Films that contain tantalum: density of states near the Fermi level, surface energy, work function and mean nearest-neighbour distance

This table gives calculated values of the density of states near the Fermi level, surface energy, work function and mean nearest-neighbour distance for 7 films that contain tantalum. The calculations used r2SCAN+rVV10 as implemented in the unnamed plane-wave code.

| crystal | crystal structure | film | DOS within 0.2 eV of the Fermi level (states/eV per atom) | surface energy (J/m²) | work function (eV) | mean nearest-neighbour distance (Å) |
|---|---|---|---|---|---|---|
| Ta3WMo2(110) | P4/mmm | 4.5 Å | 1.125 | 3.297 | 4.705 | 2.6585 |
| TaWMo(100) | I4mm | 6.4 Å | 0.717 | 4.140 | 4.390 | 2.6151 |
| Hf2TaSi2(100) | P4/mbm | 10.2 Å | 0.661 | 3.054 | 4.068 | 2.5737 |
| Ta2Ni3(110) | P4/nmm | 6.6 Å | 0.610 | 2.711 | 4.766 | 2.4871 |
| TaWC(11-20) | P3m1 | 6.1 Å | 0.592 | 3.996 | 4.070 | 2.0880 |
| Ta2BP(11-20) | R-3m | 8.3 Å | 0.501 | 2.887 | 4.462 | 2.2750 |
| Zr2TaSiC4(11-20) | P3m1 | 8.5 Å | 0.259 | 1.769 | 3.254 | 2.0042 |

The highest density of states near the Fermi level in the table belongs to Ta3WMo2(110) (1.125 states/eV per atom), the lowest to Zr2TaSiC4(11-20) (0.259 states/eV per atom). The mean nearest-neighbour distance generally follows the density of states near the Fermi level. A higher density of states near the Fermi level usually comes with a larger mean nearest-neighbour distance, though not in every case. The trend does not hold everywhere. Compared with Ta2BP(11-20), TaWC(11-20) has a higher density of states near the Fermi level (0.592 states/eV per atom against 0.501 states/eV per atom), but its mean nearest-neighbour distance is smaller (2.0880 Å against 2.2750 Å).